### Crystals that contain arsenic: formation energy and estimated Vickers hardness

The following table gives formation energy and estimated Vickers hardness for 9 crystals that contain arsenic. Each value is a calculated one. The method is MACE-MPA-0, and the program is MACE 0.3.16.

| crystal | structure | formation energy (eV/atom) | estimated Vickers hardness (GPa) |
|---|---|---|---|
| Al6As3PN2 | P31m | -0.6153 | 5.31 |
| AlGa4As5 | Cm | -0.3796 | 5.10 |
| B4AsP3 | P-43m | -0.3097 | 15.19 |
| Ga6Sb2AsP3 | Pm | -0.2886 | 5.01 |
| AlGa2InSbAs3 | Cm | -0.2877 | 4.02 |
| In6SbAs5 | P3m1 | -0.2127 | 2.86 |
| GaIn5SbAs4P | Pm | -0.2083 | 3.19 |
| AlGaIn2Sb2As2 | Fmm2 | -0.2045 | 3.37 |
| GaIn4Sb4As | Cm | -0.1423 | 2.89 |

Of all crystals here, GaIn4Sb4As has the highest formation energy, with -0.1423 eV/atom. At the other end is Al6As3PN2, with -0.6153 eV/atom. The formation energy and the estimated Vickers hardness tend to move in opposite directions. A higher formation energy usually goes with a lower estimated Vickers hardness. AlGaIn2Sb2As2 and In6SbAs5 break the pattern. The formation energy is -0.2045 eV/atom for AlGaIn2Sb2As2 and -0.2127 eV/atom for In6SbAs5. The estimated Vickers hardness is 3.37 GPa for AlGaIn2Sb2As2 and 2.86 GPa for In6SbAs5, so that of AlGaIn2Sb2As2 is higher. The mean formation energy is -0.2240 eV/atom for the 6 crystals that contain antimony. It is -0.4349 eV/atom for the remaining ones.